Minimum optical phonon frequency, mean nearest-neighbour distance and maximum zone-centre phonon frequency without LO shift for a set of crystals of space group Imm2

We report calculated minimum optical phonon frequency, mean nearest-neighbour distance and maximum zone-centre phonon frequency without LO shift for 11 crystals of space group Imm2. Calculations used PBE in CP2K 2026.2.

```
crystal     min. optical phonon at Γ (cm⁻¹)  mean nearest-neighbour distance (Å)  max. phonon at Γ, no LO shift (cm⁻¹)
TaNbBi2                                75.9                                2.901                                 197.0
Ge9Pb                                  38.6                                2.527                                 263.3
AlIn2Sb3                               41.1                                2.763                                 289.7
In3As2P                                52.2                                2.625                                 294.1
La2AlPtPb2                            -62.5                                2.921                                 296.3
AlGaInSb3                             -43.2                                2.737                                 305.7
Al4GaAs5                              -93.7                                2.487                                 355.6
SiGe9                                  65.7                                2.472                                 369.3
TaNbP2                                157.3                                2.538                                 392.0
Al2GaAsP2                              97.5                                2.402                                 427.3
AlB2Sb3                                69.6                                2.365                                 546.2
```

The mean nearest-neighbour distance ranges from 2.365 Å for AlB2Sb3 to 2.921 Å for La2AlPtPb2. Crystals with a larger mean nearest-neighbour distance tend to have a lower maximum zone-centre phonon frequency without LO shift. Compared with Ge9Pb, La2AlPtPb2 has a larger mean nearest-neighbour distance (2.921 Å against 2.527 Å), while its maximum zone-centre phonon frequency without LO shift is higher (296.3 cm⁻¹ against 263.3 cm⁻¹). Negative entries in the phonon table denote imaginary frequencies, which indicate that the structure is not stable in this form.